## Calculated maximum atomic spin moment and maximum gap near the Fermi level of point defects in crystals that contain oxygen

In the table, 15 point defects in crystals that contain oxygen are listed together with their maximum atomic spin moment and maximum gap near the Fermi level, obtained from B3LYP calculations performed in VASP 6.6.1. All structures were relaxed beforehand with r2SCAN, and these geometries were kept for the present calculations.

| crystal | crystal structure | defect | max. spin moment of an atom (μB) | max. gap near the Fermi level (eV) |
|---|---|---|---|---|
| ScZnGaO4 | R3m | P-doped, cell of 28 atoms | 0.36 | 1.21 |
| Fe3PO7 | R3m | P-on-Fe antisite, cell of 33 atoms | 4.16 | 1.31 |
| HfVO4 | Pmn2_1 | Bi-doped, cell of 24 atoms | 1.01 | 2.24 |
| MgCr2O4 | spinel | 25% Mn | 3.72 | 2.41 |
| MnCO3 | R-3c | Mn vacancy, cell of 39 atoms | 4.58 | 2.51 |
| Ba6Ni5O15 | R32 | Pd-doped, cell of 26 atoms | 1.65 | 2.63 |
| Ba2TaGaO6 | Fm-3m | In-doped, cell of 40 atoms | 0.51 | 2.80 |
| Mg4SiSnO8 | F-43m | Mg vacancy, cell of 27 atoms | 0.50 | 2.89 |
| Mg4HfTiO8 | P222_1 | Mg vacancy (site 2 of 3), cell of 27 atoms | 0.55 | 3.01 |
| Nb4Ag2O11 | R3c | Cl-doped, cell of 34 atoms | 0.21 | 3.05 |
| K2TaNbO6 | Fm-3m | K vacancy, cell of 39 atoms | 0.05 | 3.06 |
| Al2O3 | C2/m | Pb-doped, cell of 30 atoms | 0.32 | 3.20 |
| YTaO4 | I-4m2 | O vacancy (next to 2 Ta), cell of 29 atoms | 0.00 | 3.49 |
| AlGaO3 | R32 | 25% Zn | 0.14 | 4.72 |
| SiO2 | C2/c | Al-doped, cell of 24 atoms | 0.22 | 6.59 |

In general, the maximum gap near the Fermi level is smaller where the maximum atomic spin moment is larger. Compare Pd-doped Ba6Ni5O15 and P-doped ScZnGaO4: the maximum atomic spin moment is larger for Pd-doped Ba6Ni5O15 (1.65 μB against 0.36 μB), whereas the maximum gap near the Fermi level of Pd-doped Ba6Ni5O15 is larger (2.63 eV against 1.21 eV). This does not follow the tendency. The smallest maximum gap near the Fermi level was calculated for P-doped ScZnGaO4, 1.21 eV, whereas Al-doped SiO2 reaches the largest maximum gap near the Fermi level in the set, 6.59 eV.